### Overview of the calculated volume per atom and effective electron mass of crystals of space group Cm

Listed below are the volume per atom and effective electron mass of 13 crystals of space group Cm, as calculated with PBEsol in VASP.

```
crystal         volume per atom (Å³)  electron mass (mₑ)
Al3Ga5N8                       11.03                0.22
Y3ScSi6N8O6                    11.48                0.98
MgCd4HgSe6                     28.02                0.06
Zn3Al2GaIn3O12                 11.39                0.23
YSc4Al2N7                      10.93                0.27
Zn5Te3Se2                      25.63                0.08
AlGa5As6                       22.74                0.03
Li4SiGeO6                      10.22                0.57
Sb2As2Te3S3                    26.00                0.14
AlGa2BAs4                      20.26                0.31
YSc2AlGaN5                     11.06                0.36
Zn3AlGa2In3O12                 11.55                0.21
MgZn2O3                        11.86                0.22
```

Crystals with a larger volume per atom tend to have a smaller effective electron mass. An exception to this tendency is provided by Y3ScSi6N8O6 and YSc4Al2N7: Y3ScSi6N8O6 has the larger volume per atom of the two (11.48 Å³ against 10.93 Å³), yet its effective electron mass (0.98 mₑ) is larger than that of YSc4Al2N7 (0.27 mₑ). The largest effective electron mass in the table is found for Y3ScSi6N8O6 (0.98 mₑ), and the smallest effective electron mass for AlGa5As6 (0.03 mₑ). For the remaining crystals the mean effective electron mass is 0.21 mₑ, whereas for the 3 crystals that contain yttrium it is 0.54 mₑ. The effective electron mass of Y3ScSi6N8O6 is 0.98 mₑ, that of Zn3Al2GaIn3O12 is 0.23 mₑ, although their volumes per atom are close, at 11.48 Å³ and 11.39 Å³.